**Calculated density of states near the Fermi level, volume per atom and formation energy of crystals that contain barium**

We calculated the density of states near the Fermi level, volume per atom and formation energy of 6 crystals that contain barium with LAK, running VASP 6.6.1, and the values are set out in the table below.

```
crystal         structure  DOS within 0.2 eV of the Fermi level (states/eV per atom)  volume per atom (Å³)  formation energy (eV/atom)
BaNbO3   cubic perovskite                                                       0.28                 14.52                      -3.080
Ba3InO              Pm-3m                                                       0.98                 35.00                      -1.402
BaMg2Pb            P4/mmm                                                       0.56                 34.09                      -0.046
BaRuO3   cubic perovskite                                                       0.27                 13.65                      -2.140
BaPbO3   cubic perovskite                                                       0.44                 16.48                      -1.969
BaPd2P2            P4/mmm                                                       0.19                 22.23                      -0.853
```

The formation energy and the volume per atom went largely together: a higher formation energy usually came with a larger volume per atom. This did not hold for BaMg2Pb and Ba3InO. The formation energy of BaMg2Pb was higher (-0.046 eV/atom against -1.402 eV/atom), while its volume per atom was smaller (34.09 Å³ against 35.00 Å³). The largest volume per atom in the table was that of Ba3InO, 35.00 Å³, and the smallest was that of BaRuO3, 13.65 Å³.